### Table of electronic permittivity, static permittivity, mean nearest-neighbour distance and density for crystals of three elements

The following 7 crystals of three elements were calculated with SG4. The program was VASP. The table shows their electronic permittivity, static permittivity, mean nearest-neighbour distance and density.

| crystal | electronic relative permittivity | static relative permittivity | mean nearest-neighbour distance (Å) | density (g/cm³) |
|---|---|---|---|---|
| Ca2MgO3 (P-3m1) | 3.770 | 15 | 2.280 | 3.46 |
| Al3InO4 (Amm2) | 4.659 | 10 | 1.935 | 3.85 |
| SrAs2O6 (P-31m) | 3.501 | 10 | 1.926 | 4.89 |
| BaSrTe2 (R-3m) | 6.399 | 12 | 3.360 | 5.13 |
| TiZnO3 (R-3) | 5.878 | 25 | 1.902 | 5.21 |
| LaAlO3 (R-3c) | 4.784 | 27 | 2.014 | 6.61 |
| SrBi2O6 (P-31m) | 4.388 | 12 | 2.170 | 6.89 |

No clear connection between the electronic permittivity and the mean nearest-neighbour distance can be seen here. At the top of the range lies BaSrTe2, with a mean nearest-neighbour distance of 3.360 Å. At the bottom lies TiZnO3, with 1.902 Å.